## Computed minimum direct gaps for crystals of space group P3m1 that contain oxygen

The minimum direct gaps of the 6 crystals of space group P3m1 that contain oxygen in the following table are calculated values, obtained with r2SCAN as implemented in VASP. The calculations start from structures that had already been relaxed with PBE+D3(BJ). Unlike the other columns, the mean atomic mass is derived from the formula rather than calculated.

| crystal | minimum direct gap (eV) | mean atomic mass (u) |
|---|---|---|
| ZrMoTeO8 | 3.74 | 40.3 |
| ScInO3 | 1.59 | 41.6 |
| YScO3 | 4.51 | 36.4 |
| MoSnTeO8 | 2.10 | 42.8 |
| ScAlO3 | 4.31 | 24.0 |
| ScGaO3 | 2.25 | 32.5 |

The minimum direct gap is largest for YScO3, at 4.51 eV, and smallest for ScInO3, at 1.59 eV. There is a general tendency for the minimum direct gap to be smaller in crystals whose mean atomic mass is higher. The tendency does not hold for every pair. ZrMoTeO8 has the higher mean atomic mass (40.3 u against 32.5 u for ScGaO3), yet its minimum direct gap of 3.74 eV is larger than that of ScGaO3, at 2.25 eV. The minimum direct gap decreases step by step along the series ScAlO3 4.31 eV, ScGaO3 2.25 eV, ScInO3 1.59 eV.